For this screening we calculated the formation energy and band gap of 9 crystals of space group Pnma that contain tin using PBEsol as implemented in Quantum ESPRESSO, and the results are collected in the table. The column with the mean atomic mass needs no calculation, since it follows from the chemical formula.

| crystal | mean atomic mass (u) | formation energy (eV/atom) | band gap (eV) |
|---|---|---|---|
| Sc2SnO5 | 36 | -2.73 | 2.98 |
| Al2SnO5 | 32 | -2.44 | 2.54 |
| InSnBr3 | 95 | -0.83 | 1.70 |
| ZnSnO3 | 46 | -1.57 | 1.28 |
| In2SnO5 | 54 | -1.53 | 0.98 |
| CdSnO3 | 56 | -1.48 | 0.84 |
| SnS | 75 | -0.50 | 0.60 |
| Rh2Sn | 108 | -0.38 | 0.00 |
| PdSn | 113 | -0.58 | 0.00 |

For the 5 entries that contain oxygen, the mean band gap comes to 1.72 eV, while the remaining crystals average 0.57 eV. As a rule, though not without exceptions, a crystal with a higher formation energy in this table has a smaller band gap. Not every crystal fits, though. InSnBr3 has a formation energy of -0.83 eV/atom against -1.53 eV/atom for In2SnO5, but its band gap, at 1.70 eV, is larger than the 0.98 eV of In2SnO5. PBEsol tends to underestimate band gaps compared with measurement.